# Computed distance to the site's neighbours and change in volume per atom for a set of boron-doped crystals that contain tin

In what follows, 16 boron-doped crystals that contain tin are compared by their distance to the site's neighbours and change in volume per atom, all calculated with GFN1-xTB in tblite 0.8.0.

```
crystal    crystal structure                     defect  mean distance to neighbours (Å)  change in volume (%)
Sn                   diamond  B-doped, cell of 32 atoms                           2.2910                -4.675
Si4Ge5Sn                 R3m  B-doped, cell of 30 atoms                           2.2378                -2.695
Si2Ge3Sn                P3m1  B-doped, cell of 24 atoms                           2.2358                -3.572
Si7Ge6Sn                 R3m  B-doped, cell of 42 atoms                           2.2320                -2.023
Si2GeSn                  R3m  B-doped, cell of 28 atoms                           2.2152                -4.505
Si5Ge6Sn                P3m1  B-doped, cell of 36 atoms                           2.2126                -2.463
Si5Sn                  P-3m1  B-doped, cell of 36 atoms                           2.2070                -3.070
Si2Ge5Sn                P3m1  B-doped, cell of 32 atoms                           2.2039                -2.896
Si3Ge2Sn                P3m1  B-doped, cell of 24 atoms                           2.2017                -4.504
Si4Ge7Sn                P3m1  B-doped, cell of 36 atoms                           2.2009                -3.156
SiGe2Sn                  R3m  B-doped, cell of 28 atoms                           2.2007                -3.262
Si7Ge8Sn                  Cm  B-doped, cell of 32 atoms                           2.2005                -2.830
Si3Ge5Sn2                 Cm  B-doped, cell of 30 atoms                           2.1871                -2.938
Si3Ge4Sn          I2_12_12_1  B-doped, cell of 32 atoms                           2.1843                -2.752
Si3Sn                    R3m  B-doped, cell of 28 atoms                           2.1757                -5.315
SiSn             zinc blende  B-doped, cell of 32 atoms                           2.0625                -5.858
```

Here the distance to the site's neighbours and the change in volume per atom appear to vary independently of each other. For B-doped Si2Ge3Sn and B-doped Si7Ge6Sn, the distance to the site's neighbours is close (2.2358 Å and 2.2320 Å), whereas the change in volume per atom is not (-3.572 % and -2.023 %).